Using UPET 0.3.1 and PET-MAD-S 1.6+D3(BJ), we determined the formation energy, mean nearest-neighbour distance and density of 14 crystals that contain tellurium. The table summarizes these results. Unlike the other columns, the mean atomic mass was derived from the formula rather than calculated.

| crystal | formation energy (eV/atom) | mean nearest-neighbour distance (Å) | density (g/cm³) | mean atomic mass (u) |
|---|---|---|---|---|
| Hg4Te2SeS (Amm2) | −0.20 | 2.661 | 7.8 | 146 |
| Bi6Te3Se4S2 (Cm) | −0.37 | 2.891 | 7.4 | 134 |
| CdHgTeSe (Pmm2) | −0.42 | 2.708 | 6.8 | 130 |
| CdHgTeSe (R3m) | −0.43 | 2.708 | 6.8 | 130 |
| Zn3HgTe2Se2 (Pmm2) | −0.56 | 2.537 | 6.3 | 101 |
| YAgTe2 (P3m1) | −1.08 | 2.830 | 6.0 | 113 |
| ZnPbTe2 (P-6m2) | −0.26 | 2.769 | 5.7 | 132 |
| In2TeSe (Cm) | −0.56 | 2.709 | 5.6 | 109 |
| MgAg2SnTe4 (Ama2) | −0.36 | 2.759 | 5.5 | 109 |
| Mg2Cd3Te5 (R3m) | −0.75 | 2.795 | 5.0 | 102 |
| BaAl2Te4 (I422) | −1.07 | 2.766 | 4.8 | 100 |
| Mg3Cd3TeS5 (P31m) | −1.20 | 2.503 | 3.9 | 58 |
| Mg4Te3Se (R3m) | −1.15 | 2.696 | 3.7 | 70 |
| KGaTeS (R3m) | −0.85 | 2.483 | 3.3 | 67 |

Among these crystals, the formation energy was highest for Hg4Te2SeS, with −0.20 eV/atom, and lowest for Mg3Cd3TeS5, with −1.20 eV/atom. Crystals with a higher mean atomic mass mostly showed a higher formation energy as well. The comparison of YAgTe2 with Zn3HgTe2Se2 ran counter to this: a mean atomic mass of 113 u against 101 u came with a formation energy of −1.08 eV/atom against −0.56 eV/atom, so the formation energy of YAgTe2 was lower. The crystals Zn3HgTe2Se2 and BaAl2Te4 had nearly the same mean atomic mass (101 u and 100 u) but clearly different values of formation energy (−0.56 eV/atom and −1.07 eV/atom). Averaged over the 4 crystals that contain mercury, the formation energy was −0.40 eV/atom. The remaining crystals averaged −0.77 eV/atom.